The table covers 14 crystals of space group R3m that contain carbon. Its columns give the volume per atom and elastic constant C11, as calculated with PET-OMat-S in UPET 0.3.1. Unlike the other values, the mean atomic mass follows directly from the formula.

<table>
<tr><th>crystal</th><th>volume per atom (Å³)</th><th>C11 (GPa)</th><th>mean atomic mass (u)</th></tr>
<tr><td>TaSi4C5</td><td>11.240</td><td>409</td><td>35.33</td></tr>
<tr><td>TaSi7C8</td><td>10.954</td><td>431</td><td>29.60</td></tr>
<tr><td>TaVSiC</td><td>12.899</td><td>249</td><td>68.00</td></tr>
<tr><td>VSi4C5</td><td>10.720</td><td>419</td><td>22.33</td></tr>
<tr><td>Si2Ge2PbC5</td><td>12.681</td><td>340</td><td>46.87</td></tr>
<tr><td>NbSi4C5</td><td>11.264</td><td>399</td><td>26.53</td></tr>
<tr><td>HfTaVC2</td><td>12.635</td><td>407</td><td>86.88</td></tr>
<tr><td>HfWMoC2</td><td>12.722</td><td>405</td><td>96.46</td></tr>
<tr><td>NbCrSiC</td><td>12.658</td><td>245</td><td>46.25</td></tr>
<tr><td>ZnAl3C3</td><td>11.868</td><td>266</td><td>26.05</td></tr>
<tr><td>Ge2Pb5C3</td><td>24.131</td><td>72</td><td>121.73</td></tr>
<tr><td>Si9C</td><td>18.368</td><td>163</td><td>26.48</td></tr>
<tr><td>TaVMoC2</td><td>11.556</td><td>447</td><td>70.37</td></tr>
<tr><td>CrWMoC2</td><td>10.993</td><td>407</td><td>71.16</td></tr>
</table>

Among these crystals, the elastic constant C11 is highest for TaVMoC2 and lowest for Ge2Pb5C3. The values are 447 GPa and 72 GPa. The volume per atom and the elastic constant C11 tend to move in opposite directions. A larger volume per atom usually goes with a lower elastic constant C11. Compare HfWMoC2 and ZnAl3C3. The volume per atom is 12.722 Å³ for HfWMoC2 and 11.868 Å³ for ZnAl3C3. The elastic constant C11 is 405 GPa for HfWMoC2 and 266 GPa for ZnAl3C3. So HfWMoC2 has the larger volume per atom but the higher elastic constant C11. The volume per atom of TaVMoC2, 11.556 Å³, is larger than the 10.993 Å³ of CrWMoC2. Even so, the elastic constant C11 of TaVMoC2 is higher, at 447 GPa compared with 407 GPa for CrWMoC2. This is also an exception. Averaged over the 3 crystals that contain molybdenum, the elastic constant C11 is 420 GPa. Averaged over the others, it is 309 GPa.